**Shear modulus and maximum zone-centre phonon frequency without LO shift computed for a set of crystals that contain silicon**

The table lists 10 crystals that contain silicon with their shear modulus and maximum zone-centre phonon frequency without LO shift. We calculated these values with SevenNet-l3i5, using SevenNet. The mean atomic mass is not a computed result. It follows directly from the chemical formula.

| crystal | structure | shear modulus (GPa) | max. phonon at Γ, no LO shift (cm⁻¹) | mean atomic mass (u) |
|---|---|---|---|---|
| SiTeO4 | Cmmm | 93.02 | 746.5 | 36.6 |
| CoNi4Si10 | I4/mmm | 23.55 | 370.7 | 38.3 |
| Zr2HfSiO8 | Pmmm | 71.89 | 860.3 | 43.1 |
| ZrHfTi2Si4 | Pm | 76.30 | 418.9 | 59.7 |
| Co2Pd2Si3Ge | Pm | 39.80 | 373.1 | 60.9 |
| Ru2SiAs | Heusler | 16.75 | 204.9 | 76.3 |
| NiPtSiGe | P2_1/m | 38.33 | 331.8 | 88.6 |
| PdPtSi2 | P2_1/m | 34.16 | 361.6 | 89.4 |
| NiPtSi | half-Heusler | 34.68 | 269.5 | 94.0 |
| HfNiIrSi2 | Cccm | 52.83 | 514.6 | 97.1 |

A higher shear modulus usually goes with a higher maximum zone-centre phonon frequency without LO shift in this set. NiPtSiGe and CoNi4Si10 form an exception. NiPtSiGe leads in shear modulus, with 38.33 GPa against 23.55 GPa. Its maximum zone-centre phonon frequency without LO shift is lower nonetheless, with 331.8 cm⁻¹ against 370.7 cm⁻¹.